For 10 crystals that contain nitrogen, the band gap and mean nearest-neighbour distance were computed with HSE06 using VASP, and the results are given in the table.

```
crystal   structure  band gap (eV)  mean nearest-neighbour distance (Å)
SiCN2        Pmn2_1            2.7                               1.5297
ZnPCN          Fdd2            2.6                               1.5306
ScBN2          P3m1            3.4                               1.6883
ScZn2PN4        I-4            3.4                               1.8075
CuAsN2        I-42d            1.6                               1.8747
Al4SeCN2      I-42m            1.3                               1.9942
MgTiN2         R-3m            1.3                               2.1002
Mg3PN         Pm-3m            2.5                               2.2441
ZrN       rock salt            0.0                               2.2814
SrZrN2         R-3m            1.2                               2.3611
```

- Crystals with a larger mean nearest-neighbour distance generally have a smaller band gap.
- Compared with ZnPCN, ScZn2PN4 has a larger mean nearest-neighbour distance (1.8075 Å versus 1.5306 Å) but a larger band gap (3.4 eV versus 2.6 eV), contrary to the general pattern.
- The largest mean nearest-neighbour distance belongs to SrZrN2 (2.3611 Å), the smallest to SiCN2 (1.5297 Å).

From calculations alone, it cannot be told whether all of these crystals can be made, and a number of them exist only on paper.